### Calculated values of formation energies for crystals of space group R3m that contain sulfur

Using Quantum ESPRESSO 7.5 with PBEsol, the formation energies were calculated for 8 crystals of space group R3m that contain sulfur, and the table below presents them side by side. The mean atomic mass requires no calculation of the crystal at all, since it follows from the formula.

| crystal | mean atomic mass (u) | formation energy (eV/atom) |
|---|---|---|
| Hg7Se3S4 | 126.38 | -0.18 |
| Sn2Pb3Se4S | 120.70 | -0.50 |
| Zn3Hg5Se7S | 111.50 | -0.34 |
| Zn3Pb2SeS4 | 81.78 | -0.55 |
| Mg2Zn3TeS4 | 50.06 | -0.86 |
| K4TaNb3S12 | 50.04 | -1.02 |
| Mg5Se2S3 | 37.56 | -1.33 |
| Mg5SeS4 | 32.87 | -1.38 |

Hg7Se3S4 stands out with a formation energy of -0.18 eV/atom, the highest in the table, while the formation energy of Mg5SeS4, at -1.38 eV/atom, is the lowest. Crystals with a higher mean atomic mass tend to have a higher formation energy as well, although this is a tendency rather than a strict rule. Sn2Pb3Se4S and Zn3Hg5Se7S run against this tendency. Sn2Pb3Se4S has the higher mean atomic mass (120.70 u against 111.50 u), while its formation energy of -0.50 eV/atom is lower than the -0.34 eV/atom of Zn3Hg5Se7S. Among the crystals in the table, 3 contain magnesium. Their mean formation energy is -1.19 eV/atom, whereas the mean for the others is -0.52 eV/atom.